Calculated volume per atom and density of crystals with the hcp structure

The table lists 10 crystals with the hcp structure with their volume per atom and density. We calculate all values with RPBE in the unnamed code.

| crystal | volume per atom (Å³) | density (g/cm³) |
|---|---|---|
| La | 39.9 | 5.78 |
| Na | 39.5 | 0.96 |
| Sb | 28.0 | 7.21 |
| Sc | 25.6 | 2.92 |
| Se | 23.1 | 5.68 |
| Ga | 19.8 | 5.84 |
| Mo | 16.3 | 9.74 |
| Pd | 15.8 | 11.15 |
| Os | 14.4 | 21.89 |
| Cu | 12.4 | 8.50 |

The table shows a trend. The volume per atom is usually smaller in crystals whose density is higher. An exception is La against Sc. Its density is higher (5.78 g/cm³ against 2.92 g/cm³), yet its volume per atom is larger (39.9 Å³ against 25.6 Å³).

La packs its atoms less tightly than Sc does, but it is still denser. The reason is mass: 138.91 u per atom on average for La, 44.96 u for Sc. With density as mass over volume per atom, the heavier atoms win. A similar density does not mean a similar volume per atom. La has 5.78 g/cm³ and Se has 5.68 g/cm³, but the volume per atom is 39.9 Å³ for La and 23.1 Å³ for Se. The volume per atom ranges from 12.4 Å³ for Cu to 39.9 Å³ for La.